# Crystals that contain bismuth: calculated formation energy and volume per atom

The table below lists the formation energy and volume per atom of 9 crystals that contain bismuth. I calculated all values with RPBE in SIESTA 5.4.2.

| crystal | structure | formation energy (eV/atom) | volume per atom (Å³) |
|---|---|---|---|
| LaAl2BiO6 | R32 | −2.537 | 11.368 |
| La2FeBiO6 | P-6m2 | −2.231 | 17.046 |
| LiZrHfBiO6 | I-4 | −2.455 | 13.716 |
| InBiF4 | Cmmm | −2.187 | 22.512 |
| LaFeBiO | P4/nmm | −1.382 | 22.666 |
| Ba2AgAuBi2 | P-3m1 | −0.770 | 35.368 |
| LaTi2BiO6 | R32 | −2.528 | 12.807 |
| Zr4Co4BiSb3 | P-43m | −0.567 | 19.691 |
| Li2BiAsF12 | P-1 | −2.258 | 13.639 |

The highest formation energy in the table belongs to Zr4Co4BiSb3, at −0.567 eV/atom, and the lowest to LaAl2BiO6, at −2.537 eV/atom. Crystals with a larger volume per atom mostly have a higher formation energy as well. The tendency does not hold for LaFeBiO and Zr4Co4BiSb3. The volume per atom of LaFeBiO is 22.666 Å³ and that of Zr4Co4BiSb3 is 19.691 Å³, but the formation energy of LaFeBiO, −1.382 eV/atom, is lower than the −0.567 eV/atom of Zr4Co4BiSb3. Averaged over the 5 crystals that contain oxygen, the formation energy is −2.227 eV/atom, compared with −1.446 eV/atom for the remaining crystals. In volume per atom, InBiF4 and LaFeBiO are nearly twins (22.512 Å³ and 22.666 Å³). In formation energy they are not, with −2.187 eV/atom for InBiF4 and −1.382 eV/atom for LaFeBiO.